Crystals that contain tellurium compared by band gaps

For 11 crystals that contain tellurium we computed the band gaps at the HSE06@PBE level in GPAW 26.7.0. The results are given in the following table. For the structures, we relied on a prior relaxation with PBEsol. The mean atomic mass needs no calculation of this kind, since the formula fixes it.

```
crystal       structure  band gap (eV)  mean atomic mass (u)
Mg6TeSeO12          R-3            4.5                 27.22
BeTe        zinc blende            2.6                 68.31
Pb4Te3S              Pm            0.7                155.46
Cd3Te2S           I-4m2            1.3                104.08
Ba2CaTeO6         Fm-3m            5.1                 53.83
MgHg2Te3          I-4m2            0.9                134.71
In2CdTe4            I-4            1.5                121.78
Ca3Te2Se          P-6m2            2.4                 75.73
ZnBeCdTe3          P3m1            2.1                 94.93
LiSbTeO             R3m            1.0                 68.07
Sr4TeS3           Pm-3m            3.1                 71.78
```

Broadly speaking, the crystals whose band gap is larger are the ones whose mean atomic mass is lower. The trend does not hold for Ca3Te2Se and LiSbTeO. The band gap is 2.4 eV for Ca3Te2Se and 1.0 eV for LiSbTeO, while the mean atomic mass is 75.73 u for Ca3Te2Se, which is higher than the 68.07 u of LiSbTeO.